Using GPAW with r2SCAN, we computed minimum direct gaps for 17 crystals that contain molybdenum. The values follow. The mean atomic mass is taken from the formula rather than computed.

```json
[
  {"crystal": "BaMoS4 (I4_1/a)", "minimum direct gap (eV)": 1.347, "mean atomic mass (u)": 60.3},
  {"crystal": "Hf2WMoO10 (Pm)", "minimum direct gap (eV)": 1.414, "mean atomic mass (u)": 56.9},
  {"crystal": "HfMoN2O2 (C2/m)", "minimum direct gap (eV)": 1.219, "mean atomic mass (u)": 55.7},
  {"crystal": "W3MoO12 (I4mm)", "minimum direct gap (eV)": 0.690, "mean atomic mass (u)": 52.5},
  {"crystal": "W3MoO12 (Pmm2)", "minimum direct gap (eV)": 0.672, "mean atomic mass (u)": 52.5},
  {"crystal": "W3MoO12 (Amm2)", "minimum direct gap (eV)": 0.677, "mean atomic mass (u)": 52.5},
  {"crystal": "SrMoS4 (I4_1/a)", "minimum direct gap (eV)": 1.052, "mean atomic mass (u)": 52.0},
  {"crystal": "W2MoO9 (P4/mmm)", "minimum direct gap (eV)": 0.906, "mean atomic mass (u)": 50.6},
  {"crystal": "WMoO6 (P4/nmm)", "minimum direct gap (eV)": 0.460, "mean atomic mass (u)": 47.0},
  {"crystal": "WMoO6 (P4mm)", "minimum direct gap (eV)": 0.458, "mean atomic mass (u)": 47.0},
  {"crystal": "WMoO6 (Cmmm)", "minimum direct gap (eV)": 0.520, "mean atomic mass (u)": 47.0},
  {"crystal": "WMoO6 (Cmm2)", "minimum direct gap (eV)": 1.444, "mean atomic mass (u)": 47.0},
  {"crystal": "ZrMoO5 (I4mm)", "minimum direct gap (eV)": 1.220, "mean atomic mass (u)": 38.2},
  {"crystal": "MgCdMo2O8 (P2)", "minimum direct gap (eV)": 2.707, "mean atomic mass (u)": 38.1},
  {"crystal": "AlCuMo2O8 (P2)", "minimum direct gap (eV)": 0.711, "mean atomic mass (u)": 34.2},
  {"crystal": "CaMgMo2N6 (Cm)", "minimum direct gap (eV)": 0.473, "mean atomic mass (u)": 34.0},
  {"crystal": "Al6MoO12 (R-3)", "minimum direct gap (eV)": 2.797, "mean atomic mass (u)": 23.7}
]
```

The mean atomic mass and the minimum direct gap show no clear relation in this table. The mean atomic mass of ZrMoO5 (38.2 u) is close to that of MgCdMo2O8 (38.1 u), while the minimum direct gaps differ clearly (1.220 eV and 2.707 eV). Averaged over the 9 crystals that contain tungsten, the minimum direct gap is 0.805 eV. For the rest it is 1.441 eV.